**Overview of minimum optical phonon frequency and Grüneisen parameter for crystals that contain iridium**

For 6 crystals that contain iridium we calculated the minimum optical phonon frequency and Grüneisen parameter with r2SCAN in VASP, and the results are in the table below.

```
crystal                min. optical phonon at Γ (cm⁻¹)  Grüneisen parameter at 300 K
PtIrSi (half-Heusler)                            189.4                          1.96
Co3IrSi4 (R3)                                    148.1                          2.04
NiIrSi4 (P4/mmm)                                 133.1                          1.73
IrSbS (P2_13)                                    109.6                          1.46
IrSbSe (P2_13)                                   103.6                          1.49
IrSbTe (P2_13)                                    95.1                          1.50
```

On the whole, the Grüneisen parameter and the minimum optical phonon frequency go up together: a larger Grüneisen parameter tends to come with a higher minimum optical phonon frequency. IrSbTe and IrSbS go the other way. Although the Grüneisen parameter of IrSbTe (1.50) is larger than that of IrSbS (1.46), the minimum optical phonon frequency of IrSbTe (95.1 cm⁻¹) is lower than that of IrSbS (109.6 cm⁻¹). In the series IrSbS 1.46, IrSbSe 1.49, IrSbTe 1.50, only one element changes, moving down a group, and the Grüneisen parameter goes up every time.